I used SIESTA with WC to calculate the maximum gap near the Fermi level and distance to the site's neighbours of 11 point defects in crystals that contain sulfur, and the table lists the results.

\begin{tabular}{lrrrr}
\hline
crystal & crystal structure & defect & max. gap near the Fermi level (eV) & mean distance to neighbours (Å) \\
\hline
Zn4CdS5 & I-4m2 & 12.5\% Li & 2.1 & 2.3617 \\
Zn8SeS7 & P3m1 & 14.3\% Cl & 0.7 & 2.6123 \\
CaBiS2F & – & 12.5\% Br, sheet & 0.2 & 3.2609 \\
Hf4S7O & P1 & 14.3\% Cl & 1.0 & 2.6402 \\
Zn4SeS3 & Pm & 12.5\% Ga & 1.2 & 2.4960 \\
Bi2Sb2Te3S3 & – & Ti-doped, sheet, cell of 20 atoms & 0.8 & 2.7409 \\
ZnHgS2 & P6\_3mc & In-doped, cell of 32 atoms & 0.3 & 2.5244 \\
MoS2 & – & Ta-doped, sheet, cell of 36 atoms & 1.6 & 2.4402 \\
CaHgSO & P6\_3mc & Y-doped, +1.6\% biaxial strain in the (0001) plane, cell of 32 atoms & 0.8 & 2.2058 \\
LiLaSO & P4/nmm & 25\% Hf & 2.4 & 2.0663 \\
PtS & P4\_2/mmc & Bi-doped, cell of 32 atoms & 0.2 & 2.6907 \\
\hline
\end{tabular}

A larger distance to the site's neighbours usually goes with a smaller maximum gap near the Fermi level in this table. The tendency does not hold for Zn4SeS3 with 12.5% Ga and Y-doped CaHgSO. The distance to the site's neighbours is 2.4960 Å for Zn4SeS3 with 12.5% Ga and 2.2058 Å for Y-doped CaHgSO, so it is larger for Zn4SeS3 with 12.5% Ga, whereas the maximum gap near the Fermi level of Zn4SeS3 with 12.5% Ga (1.2 eV) is larger than that of Y-doped CaHgSO (0.8 eV). Zn4SeS3 with 12.5% Ga and In-doped ZnHgS2 are almost alike in distance to the site's neighbours, at 2.4960 Å and 2.5244 Å, while their maximum gap near the Fermi level differs clearly, being 1.2 eV for Zn4SeS3 with 12.5% Ga and 0.3 eV for In-doped ZnHgS2.